Using PBEsol in the unnamed code, we calculated the distance to the site's neighbours and density of states near the Fermi level of 11 point defects in crystals that contain sulfur, which the table below summarizes.

```
crystal	crystal structure	defect	mean distance to neighbours (Å)	DOS within 0.4 eV of the Fermi level (states/eV per atom)
CoS	NiAs type	Fe-doped, cell of 36 atoms	2.33	0.79
NbS2	–	Te-doped, sheet, cell of 36 atoms	2.78	0.48
NbS	NiAs type	W-doped, cell of 48 atoms	2.48	0.61
Pd4S	P-42_1c	O-doped, cell of 40 atoms	2.38	0.63
HfNbTe2SeS	–	Bi-doped, sheet, cell of 36 atoms	3.13	0.48
Cd3SeS2	P-3m1	12.5% Bi	2.90	0.24
NbW2S6	–	Bi-doped, sheet, cell of 45 atoms	2.95	0.34
HfWTe3S	–	16.7% Ta, sheet	2.40	0.52
Sn2TeS3	Ima2	25% Bi	2.87	0.28
ScS	rock salt	Te-doped, cell of 32 atoms	2.79	0.53
Cd4TeS3	R-3m	Al-doped, cell of 32 atoms	2.53	0.13
```

The highest density of states near the Fermi level in the set belongs to Fe-doped CoS, at 0.79 states/eV per atom, while Al-doped Cd4TeS3 has the lowest density of states near the Fermi level, at 0.13 states/eV per atom. The distance to the site's neighbours mostly decreases as the density of states near the Fermi level increases. Compared with Al-doped Cd4TeS3, Bi-doped HfNbTe2SeS has a higher density of states near the Fermi level (0.48 states/eV per atom against 0.13 states/eV per atom) but a larger distance to the site's neighbours (3.13 Å against 2.53 Å), contrary to the trend.